A look at band gaps across crystals of space group F-43m

Below you'll find the band gaps of 7 crystals of space group F-43m. Everything was calculated in SIESTA at the PBEsol level. The structures themselves were relaxed beforehand with PBE. The mean atomic mass follows directly from the chemical formula, so no calculation was needed for it.

```
crystal,band gap (eV),mean atomic mass (u)
TiAl4W,0.0,56.6
FeCoAgPb,0.0,107.5
TiAlAgRu,0.0,70.9
K2MgPbO4,1.1,46.7
K2MgSnO4,1.7,35.7
K2MgGeO4,2.4,29.9
K2MgSiO4,2.8,24.3
```

Crystals with a larger band gap mostly have a lower mean atomic mass. In the series K2MgSiO4 2.8 eV, K2MgGeO4 2.4 eV, K2MgSnO4 1.7 eV, K2MgPbO4 1.1 eV, one element moves down its group, and band gap decreases every time.